# Properties of hydrogen-doped crystals that contain oxygen: change in volume per atom, maximum gap near the Fermi level and distance to the site's neighbours

The table below lists the change in volume per atom, maximum gap near the Fermi level and distance to the site's neighbours of 7 hydrogen-doped crystals that contain oxygen, calculated with PBEsol in VASP.

<table>
<tr><th>crystal</th><th>crystal structure</th><th>defect</th><th>change in volume (%)</th><th>max. gap near the Fermi level (eV)</th><th>mean distance to neighbours (Å)</th></tr>
<tr><td>KBe2BO3F2</td><td>R32</td><td>H-doped, cell of 36 atoms</td><td>-0.5</td><td>5.0</td><td>1.4524</td></tr>
<tr><td>Nb2O5</td><td>Pbam</td><td>H-doped, cell of 28 atoms</td><td>-0.3</td><td>2.4</td><td>2.0010</td></tr>
<tr><td>Ta2O5</td><td>Cmmm</td><td>H-doped, cell of 28 atoms</td><td>-0.5</td><td>2.3</td><td>1.9666</td></tr>
<tr><td>WMoO6</td><td>P4mm</td><td>H-doped, cell of 32 atoms</td><td>-1.0</td><td>0.3</td><td>1.7385</td></tr>
<tr><td>WO3</td><td>ReO3 type</td><td>H-doped, cell of 32 atoms</td><td>-0.4</td><td>0.6</td><td>1.9280</td></tr>
<tr><td>SrO</td><td>rock salt</td><td>H-doped, cell of 32 atoms</td><td>0.2</td><td>3.1</td><td>2.6621</td></tr>
<tr><td>ZnO</td><td>zinc blende</td><td>H-doped, cell of 32 atoms</td><td>0.3</td><td>1.2</td><td>2.0058</td></tr>
</table>

Values of the change in volume per atom extend from 0.3 % in the case of H-doped ZnO to -1.0 % in the case of H-doped WMoO6. As a rule, though with some exceptions, the change in volume per atom is larger for crystals whose distance to the site's neighbours is larger.

Compared with H-doped WO3, H-doped Ta2O5 has a larger distance to the site's neighbours (1.9666 Å versus 1.9280 Å) but a smaller change in volume per atom (-0.5 % versus -0.4 %), contrary to the general pattern. A similar distance to the site's neighbours, 2.0010 Å for H-doped Nb2O5 and 2.0058 Å for H-doped ZnO, does not imply a similar change in volume per atom here, since the values are -0.3 % and 0.3 %.